Electron affinity and band gap of films that contain carbon

Below are 10 films that contain carbon with their electron affinity and band gap. The values come from PBE+D3(BJ) calculations run in VASP 6.6.1. The structures come from an earlier relaxation with PBEsol.

```
crystal	crystal structure	film	electron affinity (eV)	band gap (eV)
SiC(10-10)	P6_3mc	10.7 Å, H-capped	2.4	2.6
Si3SnC4(11-20)	P3m1	8.0 Å	4.5	0.6
KC(100)	Immm	11.7 Å	1.0	2.8
GeSn2C(11-20)	R3m	7.8 Å	4.0	0.2
SnGeSiC(11-20)	P3m1	3.7 Å	4.0	0.7
SnC(11-20)	wurtzite	5.3 Å, H-capped	2.0	3.0
CO2(0001)	P3_121	7.7 Å	3.8	5.4
Al4C3(11-20)	R-3m	8.3 Å	3.8	1.0
Si2GeC(100)	Pmn2_1	8.5 Å	4.4	0.3
LiC(010)	Immm	16.9 Å	3.5	2.7
```

The band gap ranges from 0.2 eV for GeSn2C(11-20) to 5.4 eV for CO2(0001). In most pairs of crystals, the one with the larger band gap has the smaller electron affinity. CO2(0001) and SiC(10-10) go against this. Although CO2(0001) has the larger band gap of the two (5.4 eV and 2.6 eV), its electron affinity of 3.8 eV is larger than the 2.4 eV of SiC(10-10). Taken as a group, the 3 crystals that contain germanium have a mean band gap of 0.4 eV. The remaining crystals have a mean of 2.6 eV.